**Crystals with the antifluorite structure and their calculated band gap, density and lattice parameter a**

Using GPAW with SCAN, we computed the band gap, density and lattice parameter a of 8 crystals with the antifluorite structure, and the table reports the results. The mean atomic mass in the table is not a result of the calculations but follows directly from the formula.

| crystal | band gap (eV) | mean atomic mass (u) | density (g/cm³) | a (Å) |
|---|---|---|---|---|
| In2Pt | 0.00 | 141.6 | 11.08 | 6.339 |
| Al2Au | 0.00 | 83.6 | 7.79 | 5.981 |
| Al2Pt | 0.00 | 83.0 | 8.19 | 5.868 |
| Ca2Si | 0.79 | 36.1 | 1.97 | 7.151 |
| Li2Se | 3.46 | 31.0 | 2.86 | 5.995 |
| Mg2Si | 0.44 | 25.6 | 2.01 | 6.328 |
| Li2S | 3.88 | 15.3 | 1.65 | 5.698 |
| Li2O | 5.68 | 10.0 | 2.03 | 4.610 |

The band gap falls steadily through the series Li2O 5.68 eV, Li2S 3.88 eV, Li2Se 3.46 eV, in which one element moves down its group. Crystals with a higher mean atomic mass tend to have a smaller band gap, although the trend is not strict. Ca2Si runs against this trend. Its mean atomic mass is higher than that of Mg2Si (36.1 u against 25.6 u), yet its band gap is larger (0.79 eV against 0.44 eV). Averaged over the 3 crystals that contain lithium, the band gap is 4.34 eV. For the remaining crystals, the average is 0.25 eV.